# Net spin moment per atom and formation energy across a set of crystals that contain titanium

Using Quantum ESPRESSO 7.5 at the PBEsol level, we computed the net spin moment per atom and formation energy of 12 crystals that contain titanium. The table collects these results. The mean atomic mass in the table is not a result of the calculations. It follows from the formula alone.

| crystal | structure | net moment per atom (μB) | mean atomic mass (u) | formation energy (eV/atom) |
|---|---|---|---|---|
| Ti2TaNbO8 | C2/m | 0.09 | 41.5 | -2.92 |
| Ca2TiMnO6 | Fm-3m | 0.30 | 27.9 | -2.80 |
| HfTi2MoO8 | Cmmm | 0.17 | 41.5 | -2.89 |
| La2ScTiO6 | R-3 | 0.10 | 46.7 | -3.44 |
| TiV2WO8 | Pm | 0.26 | 38.5 | -2.51 |
| TiMnNi2O6 | R3 | 0.10 | 31.6 | -1.77 |
| TiTaO4 | Cmc2_1 | 0.17 | 48.8 | -2.78 |
| Hf2TiWO8 | Pm | 0.06 | 59.7 | -2.98 |
| LaTi2FeO6 | I-42m | 0.33 | 38.6 | -2.72 |
| Hf2TiVO8 | P-4m2 | 0.08 | 48.6 | -3.05 |
| TiRuO4 | Cmmm | 0.18 | 35.5 | -2.04 |
| TiCrN2 | P4/nmm | 0.57 | 32.0 | -1.26 |

Of the crystals in the table, TiCrN2 has the largest net spin moment per atom, 0.57 μB, and Hf2TiWO8 has the smallest, 0.06 μB. Compare the net spin moment per atom with the formation energy: where one is larger, the other is usually higher too. Compare Ca2TiMnO6 with TiMnNi2O6. Although Ca2TiMnO6 has the larger net spin moment per atom of the two (0.30 μB against 0.10 μB), its formation energy of -2.80 eV/atom is lower than the -1.77 eV/atom of TiMnNi2O6. Not all of these crystals need be possible to make. The calculations do not settle that question, and some entries exist only on paper.